Table of ionisation energy and electron affinity: films with (10-10) faces

Each row gives the calculated ionisation energy and electron affinity of one of 16 films with (10-10) faces (HSE06@PBE, GPAW). Each structure was first relaxed with PBEsol.

```
crystal          crystal structure                    film  ionisation energy (eV)  electron affinity (eV)
Li2HCl(10-10)                 R-3m                   6.7 Å                   5.538                    1.57
BaSr2O3(10-10)               P-3m1                   6.4 Å                   2.611                    1.11
Al6SbAs5(10-10)               P31m                  12.2 Å                   5.603                    3.62
AlGa5N6(10-10)                P31m                  14.3 Å                   6.806                    3.40
Al5GaN6(10-10)                   –  9 Å, Al at the surface                   6.765                    2.65
GaAs(10-10)               wurtzite                  10.4 Å                   5.249                    3.64
AlAs(10-10)               wurtzite                  13.9 Å                   5.737                    3.59
AlIn5N6(10-10)                P31m                  15.6 Å                   6.042                    4.69
AlP(10-10)                wurtzite                  13.4 Å                   6.165                    3.67
Si5Se2O8(10-10)                  –  7 Å, Se at the surface                   6.835                    4.28
GaN(10-10)                wurtzite                  11.0 Å                   6.536                    3.71
LiGaS2(10-10)                P-3m1                   9.2 Å                   6.829                    4.39
BaNaBi(10-10)                P-62m                   7.4 Å                   3.125                    2.42
NaLi2H3(10-10)               P-3m1                  13.1 Å                   4.830                    1.04
MgTe(10-10)                 P6_3mc                  11.8 Å                   6.152                    3.39
LiAuF6(10-10)                  R-3                   5.8 Å                   9.771                    6.90
```

Of all entries, LiAuF6(10-10) has the highest ionisation energy, at 9.771 eV, while BaSr2O3(10-10) has the lowest, at 2.611 eV. In most pairs of crystals, the one with the higher ionisation energy also has the larger electron affinity. AlGa5N6(10-10) goes against this: its ionisation energy is higher than that of AlIn5N6(10-10) (6.806 eV against 6.042 eV), yet its electron affinity is smaller (3.40 eV against 4.69 eV).